**Computed density, band gap and volume per atom of crystals that contain gallium**

The values of density, band gap and volume per atom shown here for 14 crystals that contain gallium come from LDA calculations carried out in SIESTA 5.4.2. The mean atomic mass was worked out from the formula of each crystal, not from the calculations.

| crystal | structure | density (g/cm³) | band gap (eV) | mean atomic mass (u) | volume per atom (Å³) |
|---|---|---|---|---|---|
| Sc2GaN3 | P-3m1 | 5.4 | 0.7 | 33.61 | 10.375 |
| Al2GaIn5N8 | Pm | 6.3 | 0.8 | 50.62 | 13.310 |
| AlGaPN | P3m1 | 3.9 | 0.0 | 35.42 | 15.207 |
| GaP | rock salt | 5.1 | 0.0 | 50.35 | 16.347 |
| ScNbGa2 | Pmmm | 7.0 | 0.0 | 69.33 | 16.386 |
| AlGa2P2N | P3m1 | 4.0 | 0.0 | 40.40 | 16.838 |
| GaInSbN | Pmc2_1 | 6.4 | 0.0 | 80.08 | 20.688 |
| Ga4As3P | I-42m | 5.1 | 0.9 | 66.83 | 21.730 |
| GaIn4As4N | Imm2 | 5.9 | 0.0 | 84.27 | 23.744 |
| GaBr3 | R-3c | 5.3 | 0.6 | 77.36 | 24.375 |
| Al3GaIn4Se5S3 | Pm | 4.6 | 1.0 | 68.81 | 25.046 |
| GaSbTeSe2 | R3m | 6.3 | 0.0 | 95.41 | 25.094 |
| Ga2SbAs | R3m | 5.5 | 0.0 | 84.03 | 25.246 |
| GaIn2As3 | I-4m2 | 5.6 | 0.0 | 87.35 | 26.075 |

The volume per atom is largest for GaIn2As3 and smallest for Sc2GaN3, at 26.075 Å³ and 10.375 Å³ respectively. Crystals with a larger volume per atom mostly show a higher mean atomic mass as well, with some exceptions. One exception is Al3GaIn4Se5S3 against GaInSbN: Al3GaIn4Se5S3 has the larger volume per atom (25.046 Å³ against 20.688 Å³), yet its mean atomic mass is lower, at 68.81 u compared with 80.08 u.

With LDA, volumes usually come out slightly too small, so the densities are a little on the high side. It should be kept in mind that this sort of calculation does not establish whether the crystals can be made, and some are purely hypothetical.